# Gap between filled and empty levels and change in volume per atom of zirconium-doped crystals

For 10 zirconium-doped crystals we calculated the gap between filled and empty levels and change in volume per atom with r2SCAN+rVV10, using the unnamed plane-wave code, and the results are collected in the table below.

| crystal | crystal structure | defect | gap between filled and empty levels (eV) | change in volume (%) |
|---|---|---|---|---|
| SnS2 | CdI2 type | Zr-doped, cell of 27 atoms | 1.37 | 0.41 |
| In2O3 | R-3c | Zr-doped, cell of 30 atoms | 0.00 | 1.29 |
| CaF2 | fluorite | Zr-doped, cell of 24 atoms | 0.92 | -0.14 |
| PbTiO3 | P4mm | Zr-doped, cell of 40 atoms | 0.00 | 1.14 |
| BiFeO3 | R3c | Zr-doped, cell of 40 atoms | 0.00 | 2.77 |
| ZnS | wurtzite | Zr-doped, cell of 36 atoms | 0.12 | 1.99 |
| Ca2VO3 | C2/m | Zr-doped, cell of 48 atoms | 0.24 | 1.05 |
| TiS2 | I4_1/amd | Zr-doped, cell of 24 atoms | 0.00 | 2.60 |
| WS2 | P6_3/mmc | Zr-doped, cell of 24 atoms | 0.00 | 2.04 |
| TiSiC2 | R3m | Zr-doped, −1% biaxial strain in the (0001) plane, cell of 64 atoms | 1.45 | 0.48 |

Across the table, the change in volume per atom ranges from -0.14 % for Zr-doped CaF2 to 2.77 % for Zr-doped BiFeO3. On the whole, crystals with a larger gap between filled and empty levels tend to have a smaller change in volume per atom, although the trend is not without exceptions. Zr-doped ZnS and Zr-doped PbTiO3 run against this tendency. Although the gap between filled and empty levels of Zr-doped ZnS is larger, 0.12 eV as against 0.00 eV, its change in volume per atom (1.99 %) is larger than that of Zr-doped PbTiO3 (1.14 %).